**Computed band gaps for crystals that contain tin**

We ran RPBE+D3 in GPAW on 12 crystals that contain tin. What came out is the band gaps you see in the table. The geometries here were relaxed with PBE+D3(BJ) first. These calculations used them as they were. The mean atomic mass is here for reference. It's fixed by the formula, not computed.

| crystal | structure | mean atomic mass (u) | band gap (eV) |
|---|---|---|---|
| SnCl4 | P2/c | 52.10 | 2.39 |
| SnO2 | P6_3mc | 50.24 | 1.80 |
| Zn2Sn2Te3Se3 | Cm | 98.79 | 0.00 |
| SnS2 | P6_3mc | 60.94 | 1.19 |
| SnSe2 | P6_3mc | 92.22 | 0.26 |
| SnTe2 | P6_3mc | 124.64 | 0.00 |
| Zn2Cd3Sn3O8 | P4mm | 59.51 | 0.00 |
| SnSeS | P3m1 | 76.58 | 0.67 |
| MgSnO2 | P4mm | 43.75 | 1.56 |
| CdSnO2 | P4mm | 65.78 | 0.58 |
| ZnSnO2 | P4mm | 54.02 | 1.53 |
| SnSe2 | CdI2 type | 92.22 | 0.42 |

Look at SnO2 1.80 eV, SnS2 1.19 eV, SnSe2 (P6_3mc) 0.26 eV, SnTe2 0.00 eV. One element walking down its group. The band gap keeps going down. Now compare the band gap with the mean atomic mass. A larger band gap mostly comes with a lower mean atomic mass. Here's an exception. The band gap of SnSeS, 0.67 eV, is larger than the 0.00 eV of Zn2Cd3Sn3O8. Even so, the mean atomic mass of SnSeS is higher: 76.58 u, where Zn2Cd3Sn3O8 has 59.51 u. Mean band gap: 0.34 eV for the 4 crystals that contain selenium, 1.13 eV for the others.